Calculated electron affinity, mean nearest-neighbour distance and ionisation energy for films with (010) faces

This table covers 13 films with (010) faces. Their electron affinity, mean nearest-neighbour distance and ionisation energy come from r2SCAN calculations run in VASP.

```json
[
  {"crystal": "HfSiO4(010)", "crystal structure": "Cmmm", "film": "9.8 Å", "electron affinity (eV)": 5.380, "mean nearest-neighbour distance (Å)": 1.848, "ionisation energy (eV)": 7.0},
  {"crystal": "IrAs2(010)", "crystal structure": "P2_1/c", "film": "12.2 Å", "electron affinity (eV)": 4.967, "mean nearest-neighbour distance (Å)": 2.409, "ionisation energy (eV)": 5.1},
  {"crystal": "Ga2InAs3(010)", "crystal structure": "Imm2", "film": "12.5 Å", "electron affinity (eV)": 4.108, "mean nearest-neighbour distance (Å)": 2.471, "ionisation energy (eV)": 5.1},
  {"crystal": "Cd4TeSeS2(010)", "crystal structure": "Cm", "film": "10.7 Å", "electron affinity (eV)": 4.087, "mean nearest-neighbour distance (Å)": 2.567, "ionisation energy (eV)": 5.9},
  {"crystal": "GaIn2AsP2(010)", "crystal structure": "Imm2", "film": "18.4 Å", "electron affinity (eV)": 4.003, "mean nearest-neighbour distance (Å)": 2.443, "ionisation energy (eV)": 5.2},
  {"crystal": "ZnAsS(010)", "crystal structure": "Pnma", "film": "3.7 Å", "electron affinity (eV)": 3.957, "mean nearest-neighbour distance (Å)": 2.292, "ionisation energy (eV)": 5.2},
  {"crystal": "PbSnS2(010)", "crystal structure": "Amm2", "film": "6.1 Å", "electron affinity (eV)": 3.934, "mean nearest-neighbour distance (Å)": 2.543, "ionisation energy (eV)": 4.9},
  {"crystal": "MgCd2S3(010)", "crystal structure": "Imm2", "film": "6.1 Å", "electron affinity (eV)": 3.677, "mean nearest-neighbour distance (Å)": 2.456, "ionisation energy (eV)": 6.3},
  {"crystal": "Al4GaSb4As(010)", "crystal structure": "Cm", "film": "4.3 Å", "electron affinity (eV)": 3.666, "mean nearest-neighbour distance (Å)": 2.530, "ionisation energy (eV)": 5.4},
  {"crystal": "AlGa2As2P(010)", "crystal structure": "Cm", "film": "4.0 Å", "electron affinity (eV)": 3.617, "mean nearest-neighbour distance (Å)": 2.330, "ionisation energy (eV)": 5.7},
  {"crystal": "Zn2BeSeS2(010)", "crystal structure": "Imm2", "film": "16.7 Å", "electron affinity (eV)": 2.871, "mean nearest-neighbour distance (Å)": 2.195, "ionisation energy (eV)": 6.1},
  {"crystal": "PbF2(010)", "crystal structure": "Pnma", "film": "5.8 Å", "electron affinity (eV)": 1.449, "mean nearest-neighbour distance (Å)": 2.375, "ionisation energy (eV)": 6.3},
  {"crystal": "ScOF(010)", "crystal structure": "P2_1/c", "film": "10.2 Å", "electron affinity (eV)": 0.815, "mean nearest-neighbour distance (Å)": 2.030, "ionisation energy (eV)": 3.9}
]
```

Of all entries, Cd4TeSeS2(010) reaches the largest mean nearest-neighbour distance (2.567 Å) and HfSiO4(010) the smallest (1.848 Å). In this table, the mean nearest-neighbour distance and the electron affinity show no clear relation.